Calculated band gaps of crystals of space group Pm

In this section I turn to 7 crystals of space group Pm. Their band gaps, as listed below, come from calculations with r2SCAN+D3(BJ)-ATM that I carried out in the unnamed code. The atomic positions and cell shapes are those obtained by an earlier relaxation with PBE. The mean atomic mass is derived from the formula of each crystal and not from the calculations.

```
crystal      band gap (eV)  mean atomic mass (u)
TaVS5                 0.00                  56.0
TaVSe5                0.00                  89.5
Cs3K9In2As6           0.54                  71.5
Cs7K5In2As6           0.76                  90.3
TaVO5                 1.00                  44.6
ZrSn2N4               1.01                  55.0
In4TeS3               1.42                  85.4
```

I can see no clear relation between band gap and mean atomic mass in this table. Among the crystals that contain vanadium, of which there are 3, the band gap averages 0.33 eV, while among the rest it averages 0.93 eV.